Elastic constant C13, transverse speed of sound and elastic constant C33 for a set of crystals that contain oxygen

This table covers 12 crystals that contain oxygen. For each, it gives the elastic constant C13, transverse speed of sound and elastic constant C33, calculated with MACE-MPA-0 in MACE.

```
crystal,C13 (GPa),transverse speed of sound (km/s),C33 (GPa)
Na4RuO4 (I4/m),29.66,2.71,98.5
BaSnSO2 (P4/mmm),26.89,2.89,102.1
BaSc2Si2O8 (P-3c1),50.21,2.85,104.8
Ag3AsO3 (R3c),51.23,1.43,122.2
Y3TiO6 (P-62m),65.35,2.52,175.6
SiGeSn2O8 (I-4),131.86,2.81,196.8
LuScAlInO6 (R3),100.40,3.49,241.0
Sr2NbPbO6 (P4/mmm),58.41,2.90,242.8
FeNiO2 (P4/mmm),159.54,3.42,275.7
TiRuO4 (I4_1md),173.68,3.72,322.7
Mg2ZrHfO6 (P4/mmm),93.40,3.35,346.5
LiTaO2 (P6_3/mmc),65.04,3.24,356.1
```

In most cases, a higher elastic constant C33 goes with a higher transverse speed of sound. An exception is Y3TiO6. Its elastic constant C33 of 175.6 GPa is higher than the 102.1 GPa of BaSnSO2. Its transverse speed of sound of 2.52 km/s is lower than the 2.89 km/s of BaSnSO2. For transverse speed of sound, TiRuO4 stands at the top with 3.72 km/s. Ag3AsO3 stands at the bottom with 1.43 km/s.